# Data set: lattice parameter a and formation energy of crystals with the Heusler structure

VASP 6.6.1 was used with r2SCAN to calculate the lattice parameter a and formation energy of the 11 crystals with the Heusler structure tabulated below.

| crystal | a (Å) | formation energy (eV/atom) |
|---|---|---|
| Ca2AuP | 7.13 | -1.03 |
| Ca2AuBi | 7.58 | -0.93 |
| TiAlRu2 | 6.06 | -0.84 |
| RbK2Bi | 8.69 | -0.51 |
| LiIn2Ir | 6.49 | -0.42 |
| LuMgZn2 | 6.67 | -0.34 |
| NaSrIn2 | 7.81 | -0.33 |
| CsK2P | 8.13 | -0.31 |
| FeCo2Ge | 5.70 | -0.23 |
| Hf2AlCu | 6.55 | -0.21 |
| MgAg2Au | 6.54 | -0.21 |

The largest lattice parameter a in the table belongs to RbK2Bi (8.69 Å), and the smallest to FeCo2Ge (5.70 Å). Across these entries, formation energy does not follow lattice parameter a in any obvious way.